The table lists the maximum atomic spin moment, volume per atom and band gap on the k-point mesh of 16 crystals that contain oxygen, calculated with PBE+U in VASP 6.6.1. Gaps under 0.1 eV are given as zero.

| crystal | max. spin moment of an atom (μB) | volume per atom (Å³) | gap on the k-point mesh (eV) |
|---|---|---|---|
| TiNi4SiO8 (F-43m) | 1.8 | 10.11 | 3.14 |
| K2Ni6O7 (P4_2/mnm) | 1.8 | 12.18 | 2.09 |
| Sc3NiO6 (Cmc2_1) | 2.0 | 11.26 | 1.47 |
| La4TlCoO8 (Cmmm) | 2.5 | 15.85 | 0.00 |
| Co4B3BiO10 (Cm) | 2.7 | 11.17 | 2.37 |
| CrNi3Ag4O8 (R-3m) | 2.9 | 11.20 | 0.00 |
| KCrW2O8 (C2/m) | 2.9 | 17.95 | 3.28 |
| TaCoPbO5 (C2/c) | 3.0 | 14.27 | 1.01 |
| Li2CoOF3 (C2/m) | 3.0 | 10.44 | 1.41 |
| Zn3CrInO6 (R3m) | 3.0 | 12.39 | 0.00 |
| Sr3Fe2O5 (Immm) | 3.7 | 15.02 | 1.56 |
| TiZnFeO4 (P4_122) | 3.7 | 11.46 | 1.88 |
| Ba3Mn2WO9 (P6_3/mmc) | 4.1 | 14.06 | 0.00 |
| Na2VFeO4 (C2) | 4.3 | 11.06 | 1.56 |
| MnNiMo2O8 (C2/m) | 4.6 | 13.26 | 2.11 |
| Gd2Te2O (P2_1/c) | 6.9 | 26.04 | 1.48 |

No consistent trend connects the volume per atom with the band gap on the k-point mesh in this table. K2Ni6O7 and Zn3CrInO6 have nearly the same volume per atom (12.18 Å³ and 12.39 Å³) but clearly different values of the band gap on the k-point mesh, at 2.09 eV and 0.00 eV.